The elastic constant C33 and bulk modulus given here for 7 crystals that contain gallium are results of PET-OMAD-S calculations run in UPET 0.3.1.

```json
[
  {"crystal": "GaAuTe2", "structure": "R-3m", "C33 (GPa)": 96.9, "bulk modulus (GPa)": 76.00},
  {"crystal": "Ga4In3As7", "structure": "R3m", "C33 (GPa)": 115.3, "bulk modulus (GPa)": 57.71},
  {"crystal": "Al4Ga2As3N3", "structure": "P3m1", "C33 (GPa)": 203.1, "bulk modulus (GPa)": 97.25},
  {"crystal": "Ga2BP3", "structure": "P3m1", "C33 (GPa)": 221.4, "bulk modulus (GPa)": 97.52},
  {"crystal": "ScAlGa4N6", "structure": "P3m1", "C33 (GPa)": 325.1, "bulk modulus (GPa)": 173.27},
  {"crystal": "ScGaN2", "structure": "P4/mmm", "C33 (GPa)": 363.8, "bulk modulus (GPa)": 218.42},
  {"crystal": "GaBN2", "structure": "P3m1", "C33 (GPa)": 646.1, "bulk modulus (GPa)": 241.08}
]
```

Of all entries, GaBN2 has the highest bulk modulus (241.08 GPa) and Ga4In3As7 the lowest bulk modulus (57.71 GPa). As a tendency, the bulk modulus increases with the elastic constant C33. Ga4In3As7 and GaAuTe2 are one exception to this tendency: Ga4In3As7 has the higher elastic constant C33 (115.3 GPa against 96.9 GPa), yet its bulk modulus is lower (57.71 GPa against 76.00 GPa). The mean bulk modulus is 182.50 GPa for the 4 crystals that contain nitrogen and 77.08 GPa for the others.